A table of maximum gap near the Fermi level and distance to the site's neighbours for point defects in crystals that contain titanium

In this section we turn to 11 point defects in crystals that contain titanium, whose maximum gap near the Fermi level and distance to the site's neighbours were calculated with PBEsol using GPAW 26.7.0 and are set out in the table below.

| crystal | crystal structure | defect | max. gap near the Fermi level (eV) | mean distance to neighbours (Å) |
|---|---|---|---|---|
| ZrHfTiSe6 | – | Bi-doped, sheet, cell of 36 atoms | 0.2 | 2.8664 |
| TiSeS | – | Sb-doped, sheet, cell of 36 atoms | 0.3 | 2.8192 |
| TiSn4S10 | – | 10% Cl, sheet | 0.7 | 2.6468 |
| TiPtGe | half-Heusler | La-doped, cell of 24 atoms | 0.7 | 2.7546 |
| TiSi3C4 | P-4m2 | Sc-doped, cell of 32 atoms | 0.8 | 2.1481 |
| ZrHfTiGeO8 | Pm | 6.25% N | 1.0 | 2.0534 |
| HfTiO4 | Pmma | 25% Pd | 1.1 | 2.0062 |
| TiO2 | I4_1/amd | 10% V, +0.75% biaxial strain in the (001) plane | 1.6 | 1.9178 |
| Y2Ti2O7 | Fd-3m | Se-doped, cell of 44 atoms | 2.5 | 2.6090 |
| TiSi2O6 | C222 | Ta-doped, cell of 36 atoms | 3.3 | 1.9016 |
| Sc2Ti2O7 | C2/m | 25% Mg | 3.6 | 2.1388 |

Comparing the distance to the site's neighbours with the maximum gap near the Fermi level, one finds that a larger distance to the site's neighbours goes with a smaller maximum gap near the Fermi level in most of the table. The tendency does not hold everywhere. Compared with ZrHfTiGeO8 with 6.25% N, Se-doped Y2Ti2O7 has the larger distance to the site's neighbours (2.6090 Å against 2.0534 Å) but a maximum gap near the Fermi level that is larger, 2.5 eV against 1.0 eV.

The tendency is broken as well by Sc2Ti2O7 with 25% Mg and TiO2 with 10% V. Of the two, Sc2Ti2O7 with 25% Mg has the larger distance to the site's neighbours (2.1388 Å against 1.9178 Å), whereas its maximum gap near the Fermi level is larger: 3.6 eV for Sc2Ti2O7 with 25% Mg and 1.6 eV for TiO2 with 10% V. Averaged over the 6 crystals that contain oxygen, the maximum gap near the Fermi level comes to 2.2 eV, compared with 0.5 eV for the remainder.